Comparing maximum atomic spin moments among crystals of two elements

For 10 crystals of two elements, the maximum atomic spin moments were computed with PBE. The program used was CP2K. The table summarises the results. It should be mentioned that the crystal structures were taken from an earlier relaxation with PBEsol. The column of mean atomic masses requires no calculation of this kind, since it is determined by the formula alone.

| crystal | structure | mean atomic mass (u) | max. spin moment of an atom (μB) |
|---|---|---|---|
| CoPd | R-3m | 83 | 1.90 |
| Mn2Sn | P6_3/mmc | 76 | 3.37 |
| YFe2 | cubic Laves | 67 | 1.95 |
| TiAs | P6_3/mmc | 61 | 0.45 |
| Fe7Co | Cmmm | 56 | 2.52 |
| VFe | Cmmm | 53 | 1.72 |
| AlFe2 | cubic Laves | 46 | 1.83 |
| CoSi | Pnma | 44 | 0.32 |
| MoO2 | rutile | 43 | 0.00 |
| FeSi2 | I4/mcm | 37 | 1.16 |

- When we compare mean atomic mass and maximum atomic spin moment, we find that the two tend to rise together: a higher mean atomic mass mostly goes with a larger maximum atomic spin moment.
- Not every crystal fits this picture. For TiAs the mean atomic mass is 61 u, which is higher than the 46 u of AlFe2, but for AlFe2 the maximum atomic spin moment is 1.83 μB, and that of TiAs, 0.45 μB, is smaller.
- Among these crystals, the maximum atomic spin moment is largest for Mn2Sn and smallest for MoO2, with values of 3.37 μB and 0.00 μB respectively.